## Crystals of four elements compared by density of states near the Fermi level, net spin moment per atom and degree of spin polarisation near the Fermi level

The table lists the density of states near the Fermi level, net spin moment per atom and degree of spin polarisation near the Fermi level of 7 crystals of four elements, calculated with LDA+U in VASP. The structures were not relaxed with the method used here but were obtained earlier with PBE.

```json
[
  {"crystal": "Sc2AlRuO6", "structure": "I4/m", "DOS within 0.2 eV of the Fermi level (states/eV per atom)": 0.51, "net moment per atom (μB)": 0.10, "degree of spin polarisation (%)": 78},
  {"crystal": "GdCdHgPt", "structure": "F-43m", "DOS within 0.2 eV of the Fermi level (states/eV per atom)": 0.57, "net moment per atom (μB)": 1.81, "degree of spin polarisation (%)": 5},
  {"crystal": "La2AlFeO6", "structure": "P4/mmm", "DOS within 0.2 eV of the Fermi level (states/eV per atom)": 0.03, "net moment per atom (μB)": 0.50, "degree of spin polarisation (%)": 4},
  {"crystal": "La2FeCoO6", "structure": "P4/mmm", "DOS within 0.2 eV of the Fermi level (states/eV per atom)": 0.22, "net moment per atom (μB)": 0.57, "degree of spin polarisation (%)": 26},
  {"crystal": "La2AlRuO6", "structure": "I4/m", "DOS within 0.2 eV of the Fermi level (states/eV per atom)": 0.48, "net moment per atom (μB)": 0.10, "degree of spin polarisation (%)": 74},
  {"crystal": "La2TiFeO6", "structure": "P4/mmm", "DOS within 0.2 eV of the Fermi level (states/eV per atom)": 0.20, "net moment per atom (μB)": 0.41, "degree of spin polarisation (%)": 75},
  {"crystal": "AlRuBi2O6", "structure": "I4/m", "DOS within 0.2 eV of the Fermi level (states/eV per atom)": 0.53, "net moment per atom (μB)": 0.10, "degree of spin polarisation (%)": 72}
]
```

The mean net spin moment per atom is 0.20 μB for the 4 crystals that contain aluminium and 0.93 μB for all others. Sorted by net spin moment per atom, the crystals fall roughly into the reverse order by degree of spin polarisation near the Fermi level. A larger net spin moment per atom usually comes with a lower degree of spin polarisation near the Fermi level. Compare La2TiFeO6 (net spin moment per atom 0.41 μB, degree of spin polarisation near the Fermi level 75 %) with AlRuBi2O6 (net spin moment per atom 0.10 μB, degree of spin polarisation near the Fermi level 72 %). The net spin moment per atom is larger for La2TiFeO6, but the degree of spin polarisation near the Fermi level is higher, contrary to the tendency.

Such calculations leave open whether all these crystals can be made. Several of them exist only on paper.